Below are the maximum atomic spin moment and maximum gap near the Fermi level for 9 point defects in crystals that contain fluorine, calculated with PBE as implemented in FLEUR. Before these calculations, all structures had been relaxed with PBEsol.

```
crystal  crystal structure                                         defect  max. spin moment of an atom (μB)  max. gap near the Fermi level (eV)
CsCdF3    cubic perovskite                                        16.7% O                              0.74                                 2.7
BaBrF               P4/nmm                                         25% Te                              0.47                                 3.2
CaPbF4              P2_1/m                                        12.5% O                              0.46                                 3.2
SrF2              fluorite                     In-doped, cell of 24 atoms                              0.41                                 3.7
PbF2                  R-3m  25% Bi, −3% biaxial strain in the (111) plane                              0.26                                 3.4
Mg3ZnF8               C2/m                                       16.7% Na                              0.22                                 6.1
CaF2              fluorite                   Ca vacancy, cell of 47 atoms                              0.16                                 7.4
BaSr3F8               R-3m                     Na-doped, cell of 36 atoms                              0.11                                 6.9
KF               rock salt                    F vacancy, cell of 31 atoms                              0.02                                 5.1
```

There is a general tendency for the maximum gap near the Fermi level to be smaller where the maximum atomic spin moment is larger, with some exceptions. This does not hold for the Ca vacancy in CaF2 and the F vacancy in KF: the maximum atomic spin moment of the Ca vacancy in CaF2 is larger (0.16 μB compared with 0.02 μB), but its maximum gap near the Fermi level is larger, 7.4 eV against 5.1 eV. The maximum gap near the Fermi level spans from 2.7 eV for CsCdF3 with 16.7% O up to 7.4 eV for the Ca vacancy in CaF2.